Maximum atomic spin moment and mean nearest-neighbour distance for a set of films that contain manganese

The following table contains the maximum atomic spin moment and mean nearest-neighbour distance of 10 films that contain manganese. All values are calculated, using LDA in Quantum ESPRESSO 7.5.

<table>
<tr><th>crystal</th><th>crystal structure</th><th>film</th><th>max. spin moment of an atom (μB)</th><th>mean nearest-neighbour distance (Å)</th></tr>
<tr><td>MnW3(0001)</td><td>R-3m</td><td>3.6 Å</td><td>0.784</td><td>2.3350</td></tr>
<tr><td>MnFe2Si(110)</td><td>Heusler</td><td>7.7 Å</td><td>2.215</td><td>2.3162</td></tr>
<tr><td>MnGe(001)</td><td>P2_13</td><td>9.2 Å</td><td>2.498</td><td>2.3649</td></tr>
<tr><td>MnGa(110)</td><td>P4/mmm</td><td>9.4 Å</td><td>2.514</td><td>2.5305</td></tr>
<tr><td>TiMnCo2(110)</td><td>Heusler</td><td>4.0 Å</td><td>2.575</td><td>2.3006</td></tr>
<tr><td>MnS(110)</td><td>rock salt</td><td>5.1 Å</td><td>2.807</td><td>2.2672</td></tr>
<tr><td>MnCoSi(010)</td><td>Pnma</td><td>7.1 Å</td><td>2.919</td><td>2.2760</td></tr>
<tr><td>MnCo2Si(110)</td><td>Heusler</td><td>3.9 Å</td><td>2.936</td><td>2.3209</td></tr>
<tr><td>MnBi(11-20)</td><td>NiAs type</td><td>4.1 Å</td><td>3.092</td><td>2.6628</td></tr>
<tr><td>Mn3SeS2(010)</td><td>Immm</td><td>7.3 Å</td><td>3.469</td><td>2.3207</td></tr>
</table>

Of the crystals in the table, Mn3SeS2(010) has the largest maximum atomic spin moment (3.469 μB) and MnW3(0001) the smallest (0.784 μB). Comparing the mean nearest-neighbour distance with the maximum atomic spin moment across the table reveals no clear pattern. Although the mean nearest-neighbour distance is almost identical for MnW3(0001) and MnCo2Si(110), at 2.3350 Å and 2.3209 Å, their maximum atomic spin moment differs markedly: 0.784 μB against 2.936 μB.